The following table lists 6 crystals of space group P3m1 that contain nitrogen together with their band gap and lattice parameter a, values that were obtained from optB88-vdW calculations carried out in CP2K 2026.2. The mean atomic mass listed in the table is not a result of the calculations but follows directly from the chemical formula.

\begin{tabular}{lrrr}
\hline
crystal & mean atomic mass (u) & band gap (eV) & a (Å) \\
\hline
ZrHfCN & 74 & 0.0 & 3.205 \\
ScInN2 & 47 & 1.4 & 3.565 \\
ScAlN2 & 25 & 3.2 & 3.324 \\
ScGaN2 & 36 & 2.0 & 3.393 \\
AuBiNF & 110 & 0.6 & 3.489 \\
Al3Ga2InN6 & 35 & 1.2 & 3.225 \\
\hline
\end{tabular}

Within this set, ScAlN2 has the largest band gap, at 3.2 eV, whereas ZrHfCN has the smallest band gap, at 0.0 eV. In most cases, a crystal whose band gap is larger than that of another has the lower mean atomic mass of the two, though some pairs depart from this pattern. The comparison between ScInN2 and Al3Ga2InN6 does not fit this picture. The band gap of ScInN2 is 1.4 eV, larger than the 1.2 eV of Al3Ga2InN6, but the mean atomic mass of ScInN2 is higher, at 47 u compared with 35 u. Averaging the band gap separately gives 2.2 eV for the 3 crystals that contain scandium and 0.6 eV for the rest of the table. A steady decline in the band gap is found along ScAlN2 3.2 eV, ScGaN2 2.0 eV, ScInN2 1.4 eV, where one element is exchanged for the next one down its group.